**Calculated ionisation energy and layer spacing for sheets that contain tungsten**

The table lists the ionisation energy and layer spacing of 9 sheets that contain tungsten, calculated with rev-vdW-DF2 in CP2K.

\begin{tabular}{lrrr}
\hline
crystal & form & ionisation energy (eV) & layer spacing (Å) \\
\hline
WTe2 & 4 layers & 4.668 & 7.17 \\
WMoTe4 & 3 layers & 4.833 & 7.15 \\
WTeSe & 4 layers & 3.564 & 6.78 \\
WSe2 & 3 layers & 5.070 & 6.62 \\
WSeS & 3 layers & 5.149 & 6.49 \\
WMoSe3S & 2 layers & 4.908 & 6.46 \\
W2SeS3 & 2 layers & 5.140 & 6.32 \\
WS2 & 3 layers & 5.344 & 6.21 \\
WMoS4 & 2 layers & 5.399 & 6.16 \\
\hline
\end{tabular}

The layer spacing ranges from 6.16 Å for WMoS4 to 7.17 Å for WTe2. There is a general tendency for the layer spacing to be smaller where the ionisation energy is higher. WTe2 and WTeSe run against this tendency. Although the ionisation energy of WTe2 is higher, 4.668 eV as against 3.564 eV, its layer spacing (7.17 Å) is larger than that of WTeSe (6.78 Å). Of the crystals in the table, 3 contain tellurium. Their mean layer spacing is 7.03 Å, against 6.38 Å for the remaining crystals.